**Table of density, formation energy and volume per atom for crystals of space group R3m**

I calculated the density, formation energy and volume per atom of 14 crystals of space group R3m with SevenNet-l3i5 in SevenNet, and the table below lists the results. Mean atomic masses follow from the formulas and are given here only for comparison.

| crystal | density (g/cm³) | mean atomic mass (u) | formation energy (eV/atom) | volume per atom (Å³) |
|---|---|---|---|---|
| WMoN | 13.3 | 97.93 | -0.14 | 12.2 |
| AlAgAu | 10.6 | 110.61 | -0.16 | 17.3 |
| In2NiCu2Ag3 | 9.2 | 92.38 | 0.03 | 16.6 |
| In2Pd3PCl | 7.5 | 87.90 | -0.49 | 19.4 |
| ZnAlAuO4 | 7.1 | 50.48 | -1.33 | 11.7 |
| SiGe2Pb | 5.8 | 95.14 | 0.19 | 27.2 |
| Zn5Te4S | 5.2 | 86.94 | -0.51 | 27.7 |
| AlIn4As5 | 5.0 | 86.09 | -0.27 | 28.4 |
| Al3Ga2Sb2N3 | 5.0 | 50.59 | -0.36 | 17.0 |
| Cd5Se2S3 | 4.9 | 81.62 | -0.64 | 27.7 |
| Ga2PN | 4.7 | 46.11 | -0.17 | 16.3 |
| LiGaTe2 | 4.4 | 82.97 | -0.55 | 31.1 |
| Sc2CO | 3.3 | 29.48 | -1.62 | 14.8 |
| TiSi3O8 | 1.9 | 21.68 | -2.82 | 19.0 |

SiGe2Pb has the highest formation energy in the table, 0.19 eV/atom, and TiSi3O8 the lowest, -2.82 eV/atom. As a rule, a higher mean atomic mass goes with a higher formation energy in this table.

An exception I find is Zn5Te4S, whose mean atomic mass (86.94 u) is higher than that of Ga2PN (46.11 u) while its formation energy (-0.51 eV/atom) is lower than that of Ga2PN (-0.17 eV/atom). I get a mean formation energy of -1.92 eV/atom for the 3 crystals that contain oxygen and -0.28 eV/atom for the remaining ones.